# Crystals that contain cadmium: maximum zone-centre phonon frequency without LO shift, elastic constant C12 and shear modulus

For 15 crystals that contain cadmium, the table gives the maximum zone-centre phonon frequency without LO shift, elastic constant C12 and shear modulus that SevenNet 0.13.0 yields at the SevenNet-0 level.

| crystal | structure | max. phonon at Γ, no LO shift (cm⁻¹) | C12 (GPa) | shear modulus (GPa) |
|---|---|---|---|---|
| MnCdTe2 | P3m1 | 164.87 | 31 | 8 |
| Ba3Cd3SiGe2 | R32 | 228.97 | 36 | 15 |
| Cd5TeSe2S2 | I-4m2 | 241.16 | 28 | 13 |
| ZnCdSn2O4 | P4/mmm | 273.34 | 104 | 24 |
| La2CdS4 | spinel | 285.48 | 38 | 18 |
| CdCo2Si | P4/mmm | 290.32 | 170 | 57 |
| Mn3CdGe2 | P6/mmm | 294.16 | 48 | 41 |
| CaZn6CdS8 | P-42m | 314.16 | 54 | 21 |
| Li2CdSnS4 | I-42m | 319.13 | 32 | 15 |
| Mg2Cd3SeS4 | R3m | 335.18 | 43 | 14 |
| Ga2Cd3O6 | R3m | 538.54 | 111 | 15 |
| V3CdN | Pm-3m | 553.95 | 147 | 62 |
| Mg2Zn3Cd3O8 | P3m1 | 557.72 | 86 | 28 |
| Ti2MnCdO6 | R3 | 645.45 | 137 | 46 |
| Cd4SiGeO8 | I-4 | 840.82 | 68 | 22 |

The elastic constant C12 reaches its maximum for CdCo2Si (170 GPa) and its minimum for Cd5TeSe2S2 (28 GPa). Crystals with a higher elastic constant C12 mostly have a higher shear modulus as well.

Ga2Cd3O6 and Mn3CdGe2 run against this tendency: Ga2Cd3O6 has the higher elastic constant C12 of the two (111 GPa against 48 GPa), yet its shear modulus, 15 GPa, is lower than that of Mn3CdGe2, 41 GPa. Splitting the table, we find a mean elastic constant C12 of 39 GPa for the 5 crystals that contain sulfur and of 94 GPa for all others.